Calculated maximum shift of a host atom, defect formation energy and outward shift of the neighbours of point defects in crystals that contain zinc

For 10 point defects in crystals that contain zinc, the maximum shift of a host atom, defect formation energy and outward shift of the neighbours were calculated with SevenNet-l3i5 using SevenNet 0.13.0. The results are given in the table below.

| crystal | crystal structure | defect | max. shift of a host atom (Å) | defect formation energy (eV) | mean outward shift of neighbours (Å) |
|---|---|---|---|---|---|
| MgZnO2 | R-3m | Zn vacancy, −3% biaxial strain in the (0001) plane, cell of 27 atoms | 0.10 | 3.8 | 0.095 |
| Mg5ZnO6 | Cmmm | Mg vacancy (site 3 of 3), cell of 23 atoms | 0.14 | 7.4 | 0.115 |
| CdZnS2 | P3m1 | Cd-on-Zn antisite, cell of 36 atoms | 0.17 | 0.2 | 0.161 |
| MgZn3HgS5 | R3m | Hg-on-Zn antisite (site 1 of 3), cell of 30 atoms | 0.18 | 1.4 | 0.177 |
| ZnSiN2 | R3m | Zn-on-Si antisite, cell of 28 atoms | 0.25 | 2.2 | 0.252 |
| Mg3ZnO4 | Cmmm | O vacancy (next to 4 Mg and 2 Zn), cell of 31 atoms | 0.27 | 5.5 | -0.051 |
| InGaZnO4 | R3m | O vacancy (next to 1 Ga and 3 In), cell of 27 atoms | 0.29 | 4.5 | 0.066 |
| ZnSnSbAs | R3m | As vacancy, cell of 27 atoms | 0.69 | 1.0 | 0.232 |
| Zn5CdS6 | P3m1 | S vacancy (site 3 of 6), cell of 35 atoms | 0.75 | 3.4 | -0.068 |
| Zn2Cd3SeS4 | R3m | S vacancy (site 3 of 4), cell of 29 atoms | 0.79 | 3.2 | 0.149 |

A tendency was seen for the outward shift of the neighbours to be smaller in crystals with a higher defect formation energy. An exception was the Mg vacancy in Mg5ZnO6, whose defect formation energy of 7.4 eV exceeded the 3.4 eV of the S vacancy in Zn5CdS6, while its outward shift of the neighbours of 0.115 Å was larger than the -0.068 Å of the S vacancy in Zn5CdS6.

The defect formation energy ranged from 0.2 eV for the Cd-on-Zn antisite in CdZnS2 to 7.4 eV for the Mg vacancy in Mg5ZnO6. The 4 crystals that contain oxygen had a mean defect formation energy of 5.3 eV, compared with 1.9 eV for the remainder.

Only neutral defects were considered, with energies referenced to exchange of atoms with the pure elements.